Crystals of space group R-3m that contain copper: Fermi velocity, lattice parameter a and density

The table below lists the Fermi velocity, lattice parameter a and density of 6 crystals of space group R-3m that contain copper, calculated with vdW-DF-cx in VASP 6.6.1.

| crystal | mean Fermi velocity (×10⁵ m/s) | a (Å) | density (g/cm³) |
|---|---|---|---|
| CuPt | 7.49 | 2.712 | 15.9 |
| CuPd | 6.29 | 2.688 | 10.7 |
| CuAg | 12.26 | 2.760 | 9.9 |
| NiCu | 3.52 | 2.480 | 9.3 |
| CuSn | 12.24 | 3.274 | 8.2 |
| AlCu | 8.99 | 2.762 | 5.6 |

As a rule, though not without exception, a crystal with a larger lattice parameter a also has a higher Fermi velocity. An exception: CuSn has a larger lattice parameter a than CuAg (3.274 Å and 2.760 Å), but the Fermi velocity of CuSn, 12.24 ×10⁵ m/s, is lower than that of CuAg, 12.26 ×10⁵ m/s. The lattice parameter a is largest for CuSn and smallest for NiCu, at 3.274 Å and 2.480 Å respectively.